### Crystals that contain arsenic: calculated mean nearest-neighbour distance and effective hole mass

The table lists mean nearest-neighbour distance and effective hole mass for 10 crystals that contain arsenic. All values were calculated with PBEsol in VASP.

\begin{tabular}{lrrr}
\hline
crystal & structure & mean nearest-neighbour distance (Å) & hole mass (mₑ) \\
\hline
Bi3AsS3 & R3m & 2.384 & 0.621 \\
Al5InAs2P4 & Cm & 2.399 & 0.352 \\
Mg2SiGeAs4 & I-4 & 2.434 & 0.197 \\
Rb2KAsF6 & Fm-3m & 2.326 & 1.919 \\
Ga5InAs4P2 & R3 & 2.411 & 0.115 \\
Mg6SbAs3 & Cm & 2.677 & 0.149 \\
Al2GaIn3As6 & P-4m2 & 2.512 & 0.070 \\
Li4Mg4AsP3 & P-43m & 2.597 & 0.350 \\
Al3Ga3SbAs3P2 & P31m & 2.420 & 0.232 \\
Al7As2P3N2 & Cm & 2.172 & 0.474 \\
\hline
\end{tabular}

Of all entries, Mg6SbAs3 has the largest mean nearest-neighbour distance (2.677 Å). Al7As2P3N2 has the smallest (2.172 Å). Sorting by the mean nearest-neighbour distance roughly sorts the crystals by the effective hole mass in reverse. One exception involves Li4Mg4AsP3 and Ga5InAs4P2. Of the two, Li4Mg4AsP3 has the larger mean nearest-neighbour distance, 2.597 Å to 2.411 Å. Its effective hole mass, at 0.350 mₑ, is larger than the 0.115 mₑ of Ga5InAs4P2.